## Formation energy, density and volume per atom in crystals of space group P2/c

For 9 crystals of space group P2/c, the formation energy, density and volume per atom given below were obtained from MACE-MPA-0 calculations performed in MACE 0.3.16.

\begin{tabular}{lrrr}
\hline
crystal & formation energy (eV/atom) & density (g/cm³) & volume per atom (Å³) \\
\hline
ZrSiO4 & -3.00 & 4.4 & 11.6 \\
TiVSi4 & -0.51 & 4.4 & 13.2 \\
NbInO4 & -2.35 & 5.9 & 12.6 \\
ZnSnO3 & -1.54 & 6.6 & 11.7 \\
DyNbO4 & -3.29 & 7.0 & 12.6 \\
TiMoGe4 & -0.28 & 7.6 & 15.8 \\
HfTaSi4 & -0.45 & 8.6 & 15.3 \\
CoNiCu2 & 0.04 & 8.9 & 11.4 \\
Fe3NiPt & -0.05 & 11.0 & 12.7 \\
\hline
\end{tabular}

In most cases, the formation energy is higher where the density is higher. DyNbO4 and TiVSi4 run counter to this trend. The density is 7.0 g/cm³ for DyNbO4 and 4.4 g/cm³ for TiVSi4, whereas the formation energy is -3.29 eV/atom and -0.51 eV/atom, so that the formation energy of DyNbO4 is lower despite its higher density. A mean formation energy of -2.54 eV/atom is found for the 4 crystals that contain oxygen, against -0.25 eV/atom for the rest.